Below are the mean nearest-neighbour distance, elastic constant C11 and elastic constant C33 for 11 crystals of four elements. I obtained every value from PBE calculations run in the unnamed plane-wave code. I should add that these calculations say nothing about whether every one of these crystals can be made. Some exist only on paper.

```
crystal      structure  mean nearest-neighbour distance (Å)  C11 (GPa)  C33 (GPa)
AlCuSeS            R3m                               2.2860      125.6      23.09
MgHgTeSe           R3m                               2.7191       63.0      59.25
LiInAg6O4         R-3m                               2.0505       67.8      62.83
Sr2SnSbP2         P4mm                               2.6765       68.7     106.29
NaSc2CuTe4      P4/mmm                               2.9363      102.2     113.57
Zr12MnNiTe4      P-62m                               2.8117      188.5     176.38
Cd2GeSnO6           R3                               2.0177      297.1     184.84
YGaIn2O6         P-6m2                               2.1033      208.4     209.27
Ti2Mo2CN         I-4m2                               2.0287      417.4     220.48
Mg2GeSnO6           R3                               1.9771      302.0     282.37
ScAlGa2O6           R3                               1.9373      346.4     298.57
```

As far as I can see, the elastic constant C33 tends to follow the elastic constant C11: where the elastic constant C11 is higher, the elastic constant C33 is usually higher too. I note an exception in AlCuSeS compared with LiInAg6O4: its elastic constant C11 is higher (125.6 GPa versus 67.8 GPa), while its elastic constant C33 is lower (23.09 GPa versus 62.83 GPa). ScAlGa2O6 comes out with the highest elastic constant C33 in the table, 298.57 GPa, while the lowest elastic constant C33, 23.09 GPa, belongs to AlCuSeS.